### A look at minimum direct gap and effective electron mass in crystals of three elements

What follows are the calculated minimum direct gap and effective electron mass of 11 crystals of three elements. The method was WC, and the program was SIESTA.

```
crystal            minimum direct gap (eV)  electron mass (mₑ)
LiInSe2 (Pna2_1)                       1.7                 0.2
Na2PdC2 (P-3m1)                        0.9                 0.2
SiGeO4 (I4_1/amd)                      1.6                 0.3
Ge3Se2O4 (C2)                          1.0                 0.3
K3I2Br (P-3m1)                         4.0                 0.4
Ca2SO (Pmma)                           0.8                 0.5
HfSi2O6 (C222)                         5.4                 0.6
LaCuO2 (P6_3/mmc)                      2.5                 0.8
BaTiO3 (R3m)                           2.5                 0.9
LuScO3 (I4/mcm)                        0.8                 1.4
La2CrO6 (I-42m)                        2.6                 1.4
```

In this table, the minimum direct gap and the effective electron mass show no clear relation.